**Values of change in volume per atom and maximum gap near the Fermi level calculated for antimony-doped crystals**

Calculated values of change in volume per atom and maximum gap near the Fermi level for 14 antimony-doped crystals are collected in the table. All calculations used PBEsol and were run in VASP.

| crystal | crystal structure | defect | change in volume (%) | max. gap near the Fermi level (eV) |
|---|---|---|---|---|
| BaTiO3 | Amm2 | Sb-doped, cell of 30 atoms | 0.27 | 2.22 |
| HfSiC2 | P3m1 | Sb-doped, cell of 32 atoms | 2.63 | 0.81 |
| Ge3N4 | P6_3/m | Sb-doped, cell of 28 atoms | 2.79 | 1.43 |
| Si4GeC5 | I-4 | Sb-doped, cell of 40 atoms | 1.36 | 1.32 |
| HfSnO4 | Cmmm | Sb-doped, +3% biaxial strain in the (001) plane, cell of 24 atoms | 0.63 | 1.30 |
| K2HgO2 | I4/mmm | Sb-doped, cell of 25 atoms | 0.84 | 1.18 |
| Be3CdSeS3 | P3m1 | Sb-doped, cell of 32 atoms | 1.66 | 0.34 |
| Cd4Te3Se | Pmm2 | Sb-doped, cell of 32 atoms | 0.90 | 0.36 |
| Si | diamond | Sb-doped, cell of 32 atoms | 1.41 | 0.36 |
| Zn2Sn3O8 | P6_3mc | Sb-doped, cell of 26 atoms | 4.86 | 0.42 |
| Pb6Te5Se | P-3m1 | Sb-doped, cell of 36 atoms | −0.52 | 0.39 |
| Al5GaAs2P4 | Cm | Sb-doped, cell of 36 atoms | 2.04 | 1.29 |
| HfGeO4 | I4_1/a | Sb-doped, cell of 24 atoms | 3.89 | 2.16 |
| GeC3O8 | C2 | Sb-doped, cell of 24 atoms | 20.60 | 2.43 |

The maximum gap near the Fermi level ranges from 0.34 eV for Sb-doped Be3CdSeS3 to 2.43 eV for Sb-doped GeC3O8. Ranked by maximum gap near the Fermi level, the crystals show no orderly sequence in change in volume per atom.